# Maximum gap near the Fermi level and maximum atomic spin moment of point defects in crystals that contain oxygen

The following table gives calculated maximum gap near the Fermi level and maximum atomic spin moment for 9 point defects in crystals that contain oxygen. The calculations used PBEsol+U and were carried out in SIESTA 5.4.2. The structures used here were first relaxed with r2SCAN. The tabulated values were then calculated on those fixed structures.

\begin{tabular}{lrrrr}
\hline
crystal & crystal structure & defect & max. gap near the Fermi level (eV) & max. spin moment of an atom (μB) \\
\hline
Ba2LaTaO6 & R-3 & Zr-doped, cell of 40 atoms & 3.5 & 0.13 \\
TiO2 & P6\_422 & 5.56\% F & 3.4 & 0.34 \\
La2O3 & P-3m1 & Pb-doped, cell of 45 atoms & 2.9 & 0.23 \\
HfTi4Pb5O15 & Cm & Pb vacancy (site 4 of 5), cell of 24 atoms & 2.6 & 0.00 \\
CuScO2 & P6\_3/mmc & P-doped, cell of 32 atoms & 1.8 & 0.44 \\
Ba2CuO2F & R-3m & Ni-doped, cell of 42 atoms & 1.8 & 0.89 \\
ZnAlInO4 & Imma & Cd-doped, cell of 28 atoms & 1.7 & 0.16 \\
CrPO4 & Cmcm & 25\% Sn & 1.0 & 2.88 \\
PbTiO3 & P4mm & Re-doped, cell of 40 atoms & 0.8 & 2.00 \\
\hline
\end{tabular}

Of the crystals listed, Zr-doped Ba2LaTaO6 has the largest maximum gap near the Fermi level (3.5 eV) and Re-doped PbTiO3 has the smallest maximum gap near the Fermi level (0.8 eV). In most rows, a larger maximum gap near the Fermi level is paired with a smaller maximum atomic spin moment. Treat this as a tendency, not a rule. A counterexample: TiO2 with 5.56% F (maximum gap near the Fermi level 3.4 eV, maximum atomic spin moment 0.34 μB) and the Pb vacancy in HfTi4Pb5O15 (maximum gap near the Fermi level 2.6 eV, maximum atomic spin moment 0.00 μB). The maximum gap near the Fermi level of TiO2 with 5.56% F is larger, yet its maximum atomic spin moment is larger.